Calculations with optB88-vdW in CP2K supply the Fermi velocity and density of states near the Fermi level of 11 crystals that contain carbon, which the following table sets side by side. We take the structures as relaxed with PBEsol and do not relax them again.

```
crystal	mean Fermi velocity (×10⁵ m/s)	DOS within 0.2 eV of the Fermi level (states/eV per atom)
VMoC (R3m)	3.6	0.79
TiMoC (R3m)	2.6	0.77
TaNbC2 (P4/mmm)	8.6	0.34
WMoC (R3m)	5.7	0.50
TaNbCN (R3m)	7.8	0.29
SiC (WC type)	10.8	0.28
MoSiC2 (R3m)	3.1	0.40
Nb2CN (P-6m2)	3.7	0.50
ZrWC2 (P-6m2)	3.1	0.63
TaNbC2 (P-6m2)	5.9	0.44
TiTaC (P3m1)	2.7	0.96
```

SiC has the highest Fermi velocity in the table, 10.8 ×10⁵ m/s, while TiMoC has the lowest, 2.6 ×10⁵ m/s. The table shows an opposing tendency: a higher Fermi velocity usually goes with a lower density of states near the Fermi level. The trend does not hold for WMoC and MoSiC2. The Fermi velocity of WMoC (5.7 ×10⁵ m/s) exceeds that of MoSiC2 (3.1 ×10⁵ m/s), while the density of states near the Fermi level of WMoC (0.50 states/eV per atom) is higher than the 0.40 states/eV per atom of MoSiC2.